Below are calculated values of the volume per atom, Young's modulus and Debye temperature for 9 crystals that contain tungsten. The method throughout was PET-OMat-S, run in UPET.

| crystal | volume per atom (Å³) | Young's modulus (GPa) | elastic Debye temperature (K) |
|---|---|---|---|
| TiW2 (I4/mmm) | 16.154 | 159 | 267.9 |
| In2WMoAs2 (C2/m) | 18.257 | 129 | 282.3 |
| PtIrWMo (Pmm2) | 15.239 | 391 | 388.8 |
| RhW (Pmma) | 14.931 | 345 | 390.6 |
| HfTa2WSi4 (Pm) | 15.526 | 249 | 391.2 |
| TiNbCo8W2 (P3m1) | 12.215 | 255 | 429.0 |
| Nb2Co9W (R3m) | 11.889 | 299 | 486.2 |
| WPN (P3m1) | 12.499 | 344 | 522.4 |
| Ta2WMo3C3N3 (P31m) | 10.416 | 419 | 557.3 |

Of the crystals listed, Ta2WMo3C3N3 has the highest Young's modulus, at 419 GPa, whilst In2WMoAs2 has the lowest, at 129 GPa. On the whole, crystals with a larger volume per atom have a lower Young's modulus. The tendency is not without exceptions. It does not hold for PtIrWMo against TiNbCo8W2: volume per atom 15.239 Å³ against 12.215 Å³, but Young's modulus 391 GPa against 255 GPa, so the Young's modulus of PtIrWMo is higher. Likewise for RhW and Nb2Co9W, where RhW has the larger volume per atom of the two at 14.931 Å³ (against 11.889 Å³ for Nb2Co9W) but a Young's modulus of 345 GPa, which is higher than the 299 GPa found for Nb2Co9W. Although the volume per atom of PtIrWMo (15.239 Å³) is close to that of HfTa2WSi4 (15.526 Å³), the Young's modulus is quite different, 391 GPa for PtIrWMo and 249 GPa for HfTa2WSi4.